Below are band gaps for 11 crystals that contain sulfur. They come from calculations with PBEsol+SOC, carried out in VASP. All structures had first been relaxed using PBE. The mean atomic mass is not a calculated result. It follows directly from the formula.

```
crystal    structure  mean atomic mass (u)  band gap (eV)
SiS2           I-42d                    31          3.183
GeS2           I-42d                    46          2.508
Mg2SeS          P3m1                    40          2.503
SnS2           I-42d                    61          1.841
Zn2SeS          P3m1                    60          1.173
Pb2SeS          P3m1                   131          0.527
Cd2SeS          P3m1                    84          0.469
HgPb2TeS2       I4mm                   134          0.000
GeSnS2        P4/mmm                    64          0.000
ZnPb2TeS2       I4mm                   112          0.000
Hg2SeS          P3m1                   128          0.000
```

There is a tendency for the band gap to go down as the mean atomic mass goes up, with some exceptions. For Pb2SeS and GeSnS2 the order is different: Pb2SeS has the higher mean atomic mass (131 u versus 64 u), while its band gap (0.527 eV) is larger than that of GeSnS2 (0.000 eV). The mean band gap is 0.176 eV for the 3 crystals that contain lead and 1.460 eV for the rest.